Here we give the volume per atom, band gap and density for 9 crystals of space group C2 that contain antimony. These are calculated values, obtained with PBE in VASP. The mean atomic mass is not a calculated result. It follows directly from the chemical formula.

| crystal | volume per atom (Å³) | mean atomic mass (u) | band gap (eV) | density (g/cm³) |
|---|---|---|---|---|
| V3Al3Bi2Sb | 18.232 | 85.94 | 0.0 | 7.8 |
| Li4TaSbO6 | 10.971 | 35.54 | 3.1 | 5.4 |
| Ga3In2Sb5 | 32.486 | 104.76 | 0.0 | 5.4 |
| Al3GaBi2Sb2 | 31.727 | 101.52 | 0.0 | 5.3 |
| AlGa5Sb4As2 | 27.791 | 84.37 | 0.0 | 5.0 |
| MnZnSb2O7 | 14.989 | 43.26 | 0.0 | 4.8 |
| Ga6Sb2AsP3 | 24.138 | 69.14 | 0.2 | 4.8 |
| Al5Sb2As2P | 25.381 | 55.92 | 1.3 | 3.7 |
| Al3SbAs2O12 | 15.161 | 30.25 | 3.1 | 3.3 |

Of all the crystals in the table, Ga3In2Sb5 has the largest volume per atom (32.486 Å³) and Li4TaSbO6 has the smallest volume per atom (10.971 Å³). Sorting the table by mean atomic mass shows the volume per atom mostly increasing along with it.

Compare V3Al3Bi2Sb and Al5Sb2As2P. The mean atomic mass of V3Al3Bi2Sb (85.94 u) is higher than that of Al5Sb2As2P (55.92 u), but the volume per atom of V3Al3Bi2Sb (18.232 Å³) is smaller than that of Al5Sb2As2P (25.381 Å³). Among the crystals that contain oxygen, 3 in number, the mean volume per atom is 13.707 Å³, against 26.626 Å³ among the others. The band gaps here were calculated with PBE, which usually gives values smaller than measured ones.